Crystals of space group R-3m compared by longitudinal speed of sound and elastic constant C44

The table below gives the longitudinal speed of sound and elastic constant C44 of 13 crystals of space group R-3m, calculated with PET-OMat-S in UPET 0.3.1.

| crystal | longitudinal speed of sound (km/s) | C44 (GPa) |
|---|---|---|
| AuPO2 | 4.3 | 21 |
| Hf3TaC4 | 6.1 | 199 |
| LaSm | 2.6 | 12 |
| Al4NiIrRu2 | 6.3 | 110 |
| Ti2Ni3S2 | 5.8 | 59 |
| Ag2PSe | 4.0 | 33 |
| FeNi2Pt | 5.0 | 67 |
| Ta7Ni6 | 4.7 | 78 |
| Pt4GeSe5 | 3.7 | 59 |
| NiIrSi4 | 5.4 | 37 |
| NaAgCl2 | 3.4 | 7 |
| Li5Zr2 | 4.0 | 12 |
| Mn2Ni3O5 | 6.8 | 79 |

If we sort the table by elastic constant C44, Hf3TaC4 comes out on top with 199 GPa and NaAgCl2 at the bottom with 7 GPa. As a rule, the crystals with a higher elastic constant C44 also have a higher longitudinal speed of sound, though the rule is not strict. Pt4GeSe5 and AuPO2 run against this: Pt4GeSe5 has the higher elastic constant C44 (59 GPa against 21 GPa), yet its longitudinal speed of sound is lower (3.7 km/s against 4.3 km/s). Another pair that goes against the trend is Ta7Ni6 and Ti2Ni3S2. The elastic constant C44 of Ta7Ni6 is higher, 78 GPa versus 59 GPa, but its longitudinal speed of sound of 4.7 km/s is lower than the 5.8 km/s of Ti2Ni3S2. The elastic constant C44 hardly differs between Ta7Ni6 (78 GPa) and Mn2Ni3O5 (79 GPa). The longitudinal speed of sound, on the other hand, does: 4.7 km/s against 6.8 km/s.